# Calculated net spin moments per atom of crystals of space group Fm-3m

Calculations with PBE in SIESTA gave the net spin moments per atom shown here for 8 crystals of space group Fm-3m. The crystal structures were relaxed beforehand with PBEsol. The mean atomic mass derives from the composition alone and was not part of the calculations.

```json
[
  {"crystal": "MnCd2SiO6", "mean atomic mass (u)": 40.4, "net moment per atom (μB)": 0.300},
  {"crystal": "Cs2IrCl6", "mean atomic mass (u)": 74.5, "net moment per atom (μB)": 0.111},
  {"crystal": "CaLaCo2O6", "mean atomic mass (u)": 39.3, "net moment per atom (μB)": 0.392},
  {"crystal": "La2TiFeO6", "mean atomic mass (u)": 47.8, "net moment per atom (μB)": 0.400},
  {"crystal": "Sr2FeSeO6", "mean atomic mass (u)": 40.6, "net moment per atom (μB)": 0.407},
  {"crystal": "Ba2NiMoO6", "mean atomic mass (u)": 52.5, "net moment per atom (μB)": 0.200},
  {"crystal": "K3MoBr6", "mean atomic mass (u)": 69.3, "net moment per atom (μB)": 0.300},
  {"crystal": "Rb2KFeF6", "mean atomic mass (u)": 38.0, "net moment per atom (μB)": 0.500}
]
```

The table shows a tendency for the mean atomic mass to be lower in crystals whose net spin moment per atom is larger. Against the trend, La2TiFeO6, although its net spin moment per atom (0.400 μB) is larger than that of MnCd2SiO6 (0.300 μB), has a mean atomic mass of 47.8 u, which is higher than the 40.4 u of MnCd2SiO6. Likewise, Sr2FeSeO6 has a larger net spin moment per atom than CaLaCo2O6 (0.407 μB and 0.392 μB), but a higher mean atomic mass (40.6 u and 39.3 u).